**Calculated volume per atom, elastic constant C44, longitudinal speed of sound and elastic constant C33 of crystals of four elements**

The volume per atom, elastic constant C44, longitudinal speed of sound and elastic constant C33 of 10 crystals of four elements are listed in the table below. All values were calculated at the MACE-MPA-0 level with MACE 0.3.16.

| crystal | volume per atom (Å³) | C44 (GPa) | longitudinal speed of sound (km/s) | C33 (GPa) |
|---|---|---|---|---|
| Sr2Hf3PbO9 (P4/mmm) | 14.3 | 77.7 | 5.9 | 323.4 |
| Sc2Ga5InN8 (P-42m) | 12.9 | 76.9 | 6.2 | 176.9 |
| Y2Si3N4O3 (P-42_1m) | 12.0 | 76.0 | 8.3 | 287.4 |
| TaNb4VN6 (P-6) | 11.2 | 72.2 | 6.6 | 462.4 |
| Sr3Zr2SnO9 (P4/mmm) | 14.5 | 71.7 | 7.0 | 298.8 |
| CaSc2SnO6 (R3) | 12.9 | 68.2 | 7.3 | 213.8 |
| ScNbGe2O8 (I-4) | 10.4 | 50.0 | 7.3 | 245.4 |
| Zr3Sn2Pb5O15 (R3m) | 15.0 | 19.9 | 4.5 | 168.2 |
| KTiPI (R3m) | 27.5 | 13.7 | 4.0 | 63.1 |
| MgZn5TeS5 (P3m1) | 22.1 | 12.8 | 4.5 | 117.9 |

The highest elastic constant C44 in the table is found for Sr2Hf3PbO9 (77.7 GPa), and the lowest for MgZn5TeS5 (12.8 GPa). A tendency for the elastic constant C44 to be higher in crystals whose elastic constant C33 is higher can be seen in the table. This tendency does not hold for Sr3Zr2SnO9 and Sc2Ga5InN8. Although Sr3Zr2SnO9 has the higher elastic constant C33 of the two (298.8 GPa against 176.9 GPa), its elastic constant C44, 71.7 GPa, is lower than that of Sc2Ga5InN8, 76.9 GPa.